The 14 crystals of three elements in the table below were treated with PET-OMAD-S in UPET 0.3.1, and their calculated volume per atom, bulk modulus and maximum zone-centre phonon frequency without LO shift are listed.

\begin{tabular}{lrrr}
\hline
crystal & volume per atom (Å³) & bulk modulus (GPa) & max. phonon at Γ, no LO shift (cm⁻¹) \\
\hline
PdIrGe2 (Pmc2\_1) & 15.6 & 154 & 252.04 \\
Sc2AsN (Cm) & 18.9 & 92 & 584.03 \\
Si2PbN4 (P2\_1/m) & 13.0 & 170 & 995.07 \\
Si4SnC5 (P3m1) & 11.4 & 192 & 898.48 \\
KBrF4 (I4/mcm) & 17.8 & 20 & 507.97 \\
TaSi5Ge6 (Pmm2) & 21.9 & 76 & 390.16 \\
Si2Ge3Sn (Pmn2\_1) & 23.5 & 65 & 384.77 \\
Al6AsN5 (Pm) & 12.1 & 157 & 749.33 \\
In6MoO12 (R-3) & 12.3 & 158 & 764.45 \\
Cd6TeSe5 (R3) & 29.1 & 48 & 188.14 \\
SnSiO4 (I4\_1/a) & 9.8 & 199 & 881.26 \\
Ti3NbSi4 (Pm) & 14.6 & 152 & 453.33 \\
IrSbS (P2\_13) & 18.2 & 149 & 356.39 \\
Si2As2O (Cmc2\_1) & 19.6 & 32 & 844.90 \\
\hline
\end{tabular}

Broadly speaking, the volume per atom and the bulk modulus move in opposite directions: where the former is larger, the latter is usually lower. The comparison of TaSi5Ge6 with KBrF4 runs counter to this trend. Although TaSi5Ge6 has the larger volume per atom of the two (21.9 Å³ against 17.8 Å³), its bulk modulus is higher (76 GPa against 20 GPa). Si2PbN4 and Al6AsN5 likewise run against the trend, since Si2PbN4 has the larger volume per atom (13.0 Å³ against 12.1 Å³) but a higher bulk modulus (170 GPa against 157 GPa). Of the crystals considered, SnSiO4 has the highest bulk modulus, at 199 GPa, whereas KBrF4, at 20 GPa, has the lowest.